Calculations with PBE in GPAW 26.7.0 were carried out for 9 films with (110) faces that contain copper, and the resulting density of states near the Fermi level and work function are collected in the table. The structures used were not relaxed with the present method but had been relaxed earlier with PBEsol.

| crystal | crystal structure | film | DOS within 0.2 eV of the Fermi level (states/eV per atom) | work function (eV) |
|---|---|---|---|---|
| ScInCu2(110) | Heusler | 4.5 Å | 0.7 | 3.95 |
| TaAlCuIr(110) | – | 8 Å, Ta at the surface | 0.6 | 4.30 |
| AlCu(110) | P4/mmm | 9.8 Å | 0.4 | 4.44 |
| Al2CuRu(110) | P4/mmm | 6.4 Å | 0.4 | 4.70 |
| Al2CuIr(110) | P4/mmm | 8.4 Å | 0.4 | 4.76 |
| Cu3Rh(110) | – | 10 Å, Rh at the surface | 0.9 | 4.81 |
| AlCu2Ir(110) | – | 8 Å, Ir at the surface | 0.5 | 4.93 |
| NiCuSe2S2(110) | P2/m | 11.6 Å | 0.6 | 4.96 |
| AlCuPtIr(110) | – | 8 Å, Pt at the surface | 0.6 | 5.10 |

In terms of work function, AlCuPtIr(110) comes out on top with 5.10 eV, and ScInCu2(110) at the bottom with 3.95 eV. When density of states near the Fermi level is compared with work function, no clear pattern is found for these crystals.